For 9 crystals that contain carbon, we collect here the band gaps as calculated with GLLB-SC using GPAW. We used crystal structures relaxed earlier with HSE06. Note on the columns: the mean atomic mass is derived from the formula, not from the calculations.

```
crystal  structure  band gap (eV)  mean atomic mass (u)
Y2C3N6        C2/m          4.975                 27.08
Na2CO3    P6_3/mmc          7.608                 17.66
CuCSN       P6_3mc          3.932                 30.41
K2CO3     P6_3/mcm          8.502                 23.03
Na2CO3    P6_3/mcm          7.904                 17.66
Si6Ge5C       P31m          0.404                 45.31
CdCN2         R-3m          3.986                 38.11
Li2CO3    P6_3/mcm          6.967                 12.31
Hf2CN4       P-3m1          4.203                 60.72
```

Of all entries, K2CO3 shows the largest band gap, 8.502 eV, and Si6Ge5C the smallest, 0.404 eV. The mean atomic mass and the band gap tend to run counter to each other, with a higher mean atomic mass generally accompanied by a smaller band gap.

Still, there are departures from the trend, such as K2CO3 and Li2CO3. Here K2CO3 has the higher mean atomic mass, at 23.03 u against 12.31 u, while its band gap is larger, at 8.502 eV against 6.967 eV. The 4 crystals that contain oxygen have a mean band gap of 7.745 eV, compared with 3.500 eV for the rest.